# Calculated density of states near the Fermi level and density of crystals of space group Pmm2

The table below lists the density of states near the Fermi level and density of 11 crystals of space group Pmm2. I calculate all values with PBE in VASP 6.6.1.

```
crystal     DOS within 0.2 eV of the Fermi level (states/eV per atom)  density (g/cm³)
MnCoNi3Pt3                                                        1.1            13.77
TaNbPtRu5                                                         1.0            13.57
TaWMo2As4                                                         0.5            10.63
Zr4Hf3Pb                                                          1.0             9.92
GaAg6Bi                                                           0.3             9.69
HfVSiGe                                                           0.6             8.54
In2Ag4SnSb                                                        0.4             8.24
ZrAl2Ge                                                           0.4             4.97
ZrTi2VSi4                                                         0.6             4.69
Si5GeC2                                                           0.1             3.26
Al3SbAsP3                                                         0.2             3.22
```

On the whole, the density of states near the Fermi level rises with the density: where the density is higher, the density of states near the Fermi level tends to be higher too. Compare GaAg6Bi with ZrTi2VSi4. The density is 9.69 g/cm³ for GaAg6Bi and 4.69 g/cm³ for ZrTi2VSi4. The density of states near the Fermi level is 0.3 states/eV per atom and 0.6 states/eV per atom. So GaAg6Bi has the higher density and yet the lower density of states near the Fermi level. Of all the crystals here, MnCoNi3Pt3 comes out with the highest density of states near the Fermi level (1.1 states/eV per atom), while Si5GeC2 has the lowest (0.1 states/eV per atom).